**Values of density of states near the Fermi level and formation energy for crystals that contain bismuth**

For 9 crystals that contain bismuth, the table gives the density of states near the Fermi level and formation energy as calculated with PBE+D3(BJ) in Quantum ESPRESSO. Unlike the other columns, the mean atomic mass is fixed by the formula alone.

```
crystal,DOS within 0.2 eV of the Fermi level (states/eV per atom),formation energy (eV/atom),mean atomic mass (u)
BiPTe (P3m1),0.06,0.069,122.52
HgBiO2 (P2_1/m),0.10,-0.774,110.39
CuBiSe2 (Pmmn),0.21,-0.193,107.62
AuBiSe2 (P3m1),0.25,0.039,140.97
Al2Bi2Te3 (R-3m),0.28,-0.227,122.10
BiSb (wurtzite),0.31,0.212,165.37
BiSb (zinc blende),0.50,0.364,165.37
SnBi2P2I2 (R3m),0.58,-0.101,121.77
BiS2 (P6_3/mmc),0.84,-0.059,91.03
```

On the whole, the formation energy rises with the mean atomic mass, though not in every case. A counterexample is Al2Bi2Te3, whose mean atomic mass of 122.10 u is higher than the 91.03 u of BiS2, while its formation energy, -0.227 eV/atom, is lower than the -0.059 eV/atom found for BiS2. No crystal in the table exceeds the formation energy of BiSb (zinc blende) (0.364 eV/atom), and none falls below that of HgBiO2 (-0.774 eV/atom).